**Table of mean nearest-neighbour distance and surface energy for films with (010) faces**

The table lists 10 films with (010) faces with their mean nearest-neighbour distance and surface energy. All values were calculated with PET-OMat-S in UPET 0.3.1.

| crystal | crystal structure | film | mean nearest-neighbour distance (Å) | surface energy (J/m²) |
|---|---|---|---|---|
| VCo2WSi2(010) | Pmc2_1 | 20.4 Å | 2.3395 | 2.76 |
| Sc3InN4(010) | C2/m | 6.5 Å | 2.0911 | 2.10 |
| ScCoSi(010) | Pnma | 4.0 Å | 2.3003 | 1.75 |
| MgCu2O3(010) | Pmmn | 4.7 Å | 2.0246 | 1.36 |
| HfIn(010) | Pnma | 6.1 Å | 2.9296 | 1.13 |
| TiSi(010) | Cmmm | 4.2 Å | 2.6163 | 1.03 |
| SnSiO4(010) | Cmmm | 6.4 Å | 1.8623 | 0.89 |
| HfVO4(010) | Cmmm | 6.7 Å | 1.9341 | 0.67 |
| ZrTiS4(010) | P2_1/m | 5.5 Å | 2.3507 | 0.64 |
| Al2SbAs(010) | Cm | 7.9 Å | 2.6024 | 0.39 |

No clear pattern connects the surface energy with the mean nearest-neighbour distance in this table. VCo2WSi2(010) has the highest surface energy in the table, 2.76 J/m². Al2SbAs(010) has the lowest, 0.39 J/m².